## Table of longitudinal speed of sound, bulk modulus and Poisson's ratio for crystals that contain lead

This table gives the longitudinal speed of sound, bulk modulus and Poisson's ratio of 8 crystals that contain lead, as obtained from revTPSS calculations carried out in VASP.

```
crystal         structure  longitudinal speed of sound (km/s)  bulk modulus (GPa)  Poisson's ratio
CsPbBr3  cubic perovskite                                 2.6                20.0            0.311
PbTe            rock salt                                 3.1                42.6            0.252
SnPbTeS            P4/mmm                                 3.5                48.0            0.267
PbSe            rock salt                                 3.3                52.7            0.272
PbS             rock salt                                 3.6                59.2            0.277
PbZrO3   cubic perovskite                                 5.9               166.9            0.288
HfPbO3   cubic perovskite                                 5.4               178.5            0.280
PbTiO3   cubic perovskite                                 6.3               190.5            0.270
```

Of all entries, PbTiO3 shows the highest bulk modulus, at 190.5 GPa, while CsPbBr3 shows the lowest bulk modulus, at 20.0 GPa. Looking down the table, one sees that the bulk modulus mostly follows the longitudinal speed of sound: crystals with a higher longitudinal speed of sound usually have a higher bulk modulus. The trend does not hold for SnPbTeS and PbSe. Although SnPbTeS has the higher longitudinal speed of sound of the two (3.5 km/s against 3.3 km/s), its bulk modulus is lower than that of PbSe (48.0 GPa against 52.7 GPa). If the table is split into the 3 crystals that contain oxygen and the others, the mean bulk modulus is 178.6 GPa for the first group and 44.5 GPa for the second.